Shear modulus and volume per atom of crystals of four elements

For 11 crystals of four elements, the table gives the shear modulus and volume per atom as PBE calculations in VASP 6.6.1 yield them. The formula alone determines the mean atomic mass, so this column is not a calculated result.

\begin{tabular}{lrrrr}
\hline
crystal & structure & shear modulus (GPa) & mean atomic mass (u) & volume per atom (Å³) \\
\hline
CsRbTiCl6 & F-43m & 5 & 53.2 & 31.324 \\
TiTl2As2S6 & P-3 & 14 & 72.6 & 25.462 \\
Ga2In3Sb4As & R3m & 20 & 104.6 & 32.522 \\
Zn3HgSeS3 & P3m1 & 25 & 71.5 & 22.626 \\
Si2SnCO8 & C2 & 32 & 26.2 & 12.739 \\
Ga2InSbP2 & P3m1 & 33 & 73.0 & 25.663 \\
YPbPO & P4/mmm & 41 & 85.8 & 20.979 \\
ScGaAu2O4 & P-3m1 & 47 & 71.6 & 13.365 \\
ScInSi2O7 & C2 & 66 & 29.8 & 12.138 \\
YScInN3 & P3m1 & 96 & 48.5 & 13.084 \\
Ba2TiTaO6 & P4/mmm & 101 & 59.9 & 13.681 \\
\hline
\end{tabular}

CsRbTiCl6 has the lowest shear modulus of the set and Ba2TiTaO6 the highest, with 5 GPa and 101 GPa. On the whole, the shear modulus falls as the volume per atom rises: where the volume per atom is larger, the shear modulus is mostly lower. Ba2TiTaO6 and Si2SnCO8 run against this trend: Ba2TiTaO6 has the larger volume per atom (13.681 Å³ against 12.739 Å³), yet its shear modulus is higher, 101 GPa against 32 GPa. The 3 crystals that contain scandium have a mean shear modulus of 70 GPa, the others one of 34 GPa.